What follows are the calculated minimum direct gaps of 11 crystals that contain nitrogen. The method was LDA, and the program was Quantum ESPRESSO. Before these calculations, the structures had already been relaxed with r2SCAN. The mean atomic mass comes from the formula alone, not from the calculations.

| crystal | structure | minimum direct gap (eV) | mean atomic mass (u) |
|---|---|---|---|
| ScInN2 | Cm | 0.844 | 46.95 |
| LaHfNO2 | I2_12_12_1 | 2.629 | 72.68 |
| Y3AlInN5 | R3m | 1.347 | 47.86 |
| Sc3Si2N3O4 | I-4m2 | 2.188 | 24.75 |
| Sc3Al2InN6 | Pmm2 | 0.910 | 32.31 |
| InAlN2 | R3m | 0.834 | 42.45 |
| Sr2H3NO6 | P-62m | 3.281 | 24.02 |
| SiGe2Sn3N8 | Pm | 1.044 | 45.82 |
| YSc3AlN5 | Cm | 1.099 | 32.08 |
| YSc2In2N5 | R3m | 1.604 | 47.85 |
| YSc2GaN4 | R-3m | 1.369 | 38.07 |

The minimum direct gap and the mean atomic mass do not follow each other in any obvious way. The minimum direct gap spans a range from 0.834 eV for InAlN2 to 3.281 eV for Sr2H3NO6.